Calculated quantities: effective hole mass and effective electron mass. Set: 12 crystals of space group I-4m2. Method: PBEsol. Program: VASP. It cannot be concluded from these calculations that all of these crystals can be made. Some exist only on paper.

```
crystal     hole mass (mₑ)  electron mass (mₑ)
Al8Sb4As3P           0.199                0.15
Si9Ge                0.206                0.26
Zn4CdSe3S2           0.263                0.11
MgZn2Se3             0.301                0.12
MgZn2S3              0.453                0.19
MgZn2O3              0.676                0.22
LaTi2TaO8            1.253                1.05
HfGeSn2O8            1.545                0.16
HfSi2SnO8            2.230                0.42
Sc5Al2InN8           2.248                0.35
ZrHfGe2O8            2.329                0.49
SiGeO4               2.508                0.39
```

- The largest value of effective electron mass is found for LaTi2TaO8, the smallest for Zn4CdSe3S2. The two values are 1.05 mₑ and 0.11 mₑ.
- Crystals with a larger effective electron mass mostly have a larger effective hole mass as well.
- Compare Si9Ge (effective electron mass 0.26 mₑ, effective hole mass 0.206 mₑ) with HfGeSn2O8 (effective electron mass 0.16 mₑ, effective hole mass 1.545 mₑ). Here the crystal with the larger effective electron mass has the smaller effective hole mass.
- Of the crystals in the table, 6 contain oxygen. Their mean effective electron mass is 0.46 mₑ, compared with 0.20 mₑ for the others.